For 8 crystals of space group I-42d, the table gives the density and lattice parameter c as calculated with PBE+D3(BJ) using VASP.

| crystal | density (g/cm³) | c (Å) |
|---|---|---|
| GaCuSe2 | 5.5 | 11.1126 |
| AlCuO2 | 4.6 | 8.4916 |
| SiS2 | 2.4 | 8.7729 |
| AlCuS2 | 3.5 | 10.4264 |
| CdSnSb2 | 5.7 | 12.9212 |
| SiSe2 | 4.1 | 9.2701 |
| NaS2 | 2.3 | 11.5284 |
| GeS2 | 3.3 | 9.2941 |

CdSnSb2 has the highest density in the table (5.7 g/cm³). The lowest belongs to NaS2 (2.3 g/cm³). Sorting the table by density leaves the lattice parameter c without a clear pattern. The 4 crystals that contain sulfur have a mean density of 2.9 g/cm³. The others average 5.0 g/cm³.